Crystals that contain molybdenum: densities of states near the Fermi level

For 8 crystals that contain molybdenum, the densities of states near the Fermi level were calculated with LDA using Quantum ESPRESSO 7.5, and the results are given below. The geometries had been relaxed with a different method, rev-vdW-DF2, prior to these calculations. Mean atomic masses were taken from the formulas and did not come from the calculations.

| crystal | structure | DOS within 0.2 eV of the Fermi level (states/eV per atom) | mean atomic mass (u) |
|---|---|---|---|
| MoSnTe4 | P2/m | 0.7 | 121 |
| TaMoTe3S | P3m1 | 0.6 | 115 |
| ReMoSe3S | P3m1 | 0.5 | 92 |
| TaMoSe3S | P3m1 | 0.4 | 91 |
| MoSnSe4 | P-6m2 | 0.3 | 88 |
| NbMoSe4 | P-6m2 | 0.5 | 84 |
| Ti2MoSe4S2 | P3m1 | 0.3 | 64 |
| MoSnS4 | P3m1 | 0.2 | 57 |

At 0.7 states/eV per atom, MoSnTe4 showed the highest density of states near the Fermi level of the table. MoSnS4 showed the lowest density of states near the Fermi level, at 0.2 states/eV per atom. A higher density of states near the Fermi level generally went together with a higher mean atomic mass. One exception was NbMoSe4: its density of states near the Fermi level was higher than that of TaMoSe3S (0.5 states/eV per atom against 0.4 states/eV per atom), yet its mean atomic mass was lower (84 u against 91 u).